Here we have 14 crystals that contain palladium. For each one the table gives the density, longitudinal speed of sound and transverse speed of sound. These are calculated values, from PET-OMat-S runs in UPET.

<table>
<tr><th>crystal</th><th>density (g/cm³)</th><th>longitudinal speed of sound (km/s)</th><th>transverse speed of sound (km/s)</th></tr>
<tr><td>Fe3Ni5PdPt3 (Pm)</td><td>12.434</td><td>4.6</td><td>2.571</td></tr>
<tr><td>Pd5Pt3W4 (C2)</td><td>16.785</td><td>4.7</td><td>2.436</td></tr>
<tr><td>TiPdPt2Si4 (Pm)</td><td>8.876</td><td>4.9</td><td>2.364</td></tr>
<tr><td>MnFePd2 (P4/mmm)</td><td>9.329</td><td>4.5</td><td>2.261</td></tr>
<tr><td>MnCoNi2Pd2Pt2 (Pmmm)</td><td>12.697</td><td>4.6</td><td>2.500</td></tr>
<tr><td>Co5Pd (Amm2)</td><td>9.507</td><td>5.5</td><td>2.972</td></tr>
<tr><td>FeCo2Pd2 (R3m)</td><td>9.846</td><td>4.6</td><td>1.666</td></tr>
<tr><td>Co3NiPd2O6 (C2/m)</td><td>7.242</td><td>6.0</td><td>3.148</td></tr>
<tr><td>MnCo2Pd (P4mm)</td><td>9.175</td><td>5.0</td><td>2.514</td></tr>
<tr><td>CoPdGe2 (P2_1/c)</td><td>8.687</td><td>5.0</td><td>2.591</td></tr>
<tr><td>Co4Pd (I4/mmm)</td><td>9.606</td><td>5.4</td><td>3.030</td></tr>
<tr><td>Lu2Pd2Si (P4/mbm)</td><td>10.008</td><td>3.7</td><td>1.782</td></tr>
<tr><td>Co2Ni3Pd (P3m1)</td><td>9.474</td><td>5.7</td><td>3.071</td></tr>
<tr><td>Pd3PtGe4 (Cmc2_1)</td><td>10.008</td><td>4.3</td><td>2.124</td></tr>
</table>

A rough rule holds in this set. A higher longitudinal speed of sound tends to come with a higher transverse speed of sound. Treat it as a tendency only. Not every pair follows the trend. For TiPdPt2Si4 the longitudinal speed of sound is 4.9 km/s and the transverse speed of sound is 2.364 km/s. For Fe3Ni5PdPt3 they are 4.6 km/s and 2.571 km/s. So TiPdPt2Si4 has the higher longitudinal speed of sound, but its transverse speed of sound is lower.